### Transverse speed of sound, longitudinal speed of sound, bulk modulus and band gap across crystals that contain scandium

Listed here are 10 crystals that contain scandium, each with its transverse speed of sound, longitudinal speed of sound, bulk modulus and band gap as calculated in the unnamed plane-wave code at the HSE06 level.

```
crystal            transverse speed of sound (km/s)  longitudinal speed of sound (km/s)  bulk modulus (GPa)  band gap (eV)
Sc2O3 (Pnma)                                   4.27                                7.92              170.92            4.0
ScN (zinc blende)                              3.85                                8.03              152.30            3.6
ScAuO2 (R-3m)                                  2.42                                5.08              147.97            3.0
CuScO2 (R-3m)                                  3.32                                6.84              146.67            3.6
Sc2InCu3O6 (C2/m)                              2.95                                6.26              142.68            3.2
ScCo (CsCl type)                               3.94                                6.58              130.82            0.0
ScCu (CsCl type)                               2.92                                5.33               88.38            0.0
ScAgS2 (P3m1)                                  2.34                                4.88               70.88            2.6
Mg2Sc6N (Fm-3m)                                4.14                                6.73               64.93            0.0
La3ScO (Pm-3m)                                 2.31                                4.11               57.44            0.0
```

Splitting the table helps here: the 5 crystals that contain oxygen reach a mean band gap of 2.8 eV, and the remaining ones 1.2 eV. On the whole, the bulk modulus follows the band gap: where the band gap is larger, the bulk modulus tends to be higher too. One exception to this is ScAgS2, which has a larger band gap than ScCo (2.6 eV against 0.0 eV), yet its bulk modulus of 70.88 GPa is lower than the 130.82 GPa of ScCo.